Crystals of four elements, calculated minimum direct gaps

The minimum direct gaps given here for 10 crystals of four elements were calculated, with HSE06 as the method and VASP as the code. The crystal structures were relaxed beforehand with PBE, a different method from the one used for these values. The mean atomic mass is not a result of the calculations. It follows directly from the formula.

| crystal | minimum direct gap (eV) | mean atomic mass (u) |
|---|---|---|
| Al4B4As3P5 (P3m1) | 0.55 | 33.2 |
| RbKSn2I6 (P4/mmm) | 0.96 | 112.3 |
| TaNbCu2O6 (R3) | 1.75 | 49.7 |
| Cs2TlBiBr6 (Fm-3m) | 2.33 | 115.9 |
| Sc2Al3In3N8 (Cmm2) | 2.63 | 39.2 |
| ScGaCu2O4 (P-3m1) | 3.40 | 38.2 |
| InTl2AuCl6 (P-3m1) | 3.53 | 93.3 |
| ZrHfTi2O8 (C222) | 3.69 | 41.1 |
| NbInPb2O6 (Amm2) | 3.97 | 71.8 |
| CaLiAlF6 (P-31c) | 9.94 | 20.9 |

Of all entries, CaLiAlF6 has the largest minimum direct gap (9.94 eV), while Al4B4As3P5 has the smallest (0.55 eV). The mean atomic mass does not follow the minimum direct gap in any clear way in this set.